We list below the defect formation energy, outward shift of the neighbours and maximum gap near the Fermi level of 10 point defects in crystals that contain germanium. None of these numbers is measured: all come from PBE calculations run in the unnamed plane-wave code.

```
crystal     crystal structure                                                                 defect  defect formation energy (eV)  mean outward shift of neighbours (Å)  max. gap near the Fermi level (eV)
Si3GeO8                  Cmmm                              O vacancy (site 3 of 3), cell of 47 atoms                          6.02                                 0.017                                2.63
SiGe3Sn2N8               R-3m              N vacancy (next to 2 Ge, 1 Si and 1 Sn), cell of 27 atoms                          1.50                                 0.020                                1.46
Si3Ge4Sn                P-4m2                                    Ge-on-Sn antisite, cell of 32 atoms                         -0.24                                -0.124                                0.22
CaGe2O5                   P-1                             Ge vacancy (site 3 of 3), cell of 31 atoms                         10.81                                 0.173                                2.29
Si5GeN8                    Pm                              N vacancy (site 3 of 8), cell of 41 atoms                          5.14                                -0.088                                1.50
Si9Ge3N16                  P1                      Ge-on-Si antisite (site 9 of 9), cell of 28 atoms                          2.55                                 0.084                                3.66
SiGe4SnN8                  P1                      Si-on-Ge antisite (site 3 of 4), cell of 28 atoms                         -2.28                                -0.099                                1.39
SiGeN2O                    Cm  Ge vacancy, −1.5% biaxial strain in the (001) plane, cell of 34 atoms                          9.33                                 0.124                                2.49
GeS                         –                                    Ge vacancy, sheet, cell of 31 atoms                          1.23                                 0.051                                1.58
Si3Ge3N8                   Pm                             Si vacancy (site 2 of 3), cell of 27 atoms                         11.02                                 0.098                                2.18
```

The defect formation energy is highest for the Si vacancy in Si3Ge3N8, at 11.02 eV, and lowest for the Si-on-Ge antisite in SiGe4SnN8, at -2.28 eV. In most of the table, the defect formation energy grows with the outward shift of the neighbours, so that a larger outward shift of the neighbours tends to come with a higher defect formation energy. One exception: the Ge vacancy in GeS has a larger outward shift of the neighbours than the N vacancy in Si5GeN8 (0.051 Å against -0.088 Å), while its defect formation energy is lower (1.23 eV against 5.14 eV). The mean defect formation energy is -0.34 eV for the 3 crystals that contain tin and 6.59 eV for all the others. The energies below are for neutral defects, with atoms exchanged with the pure elements.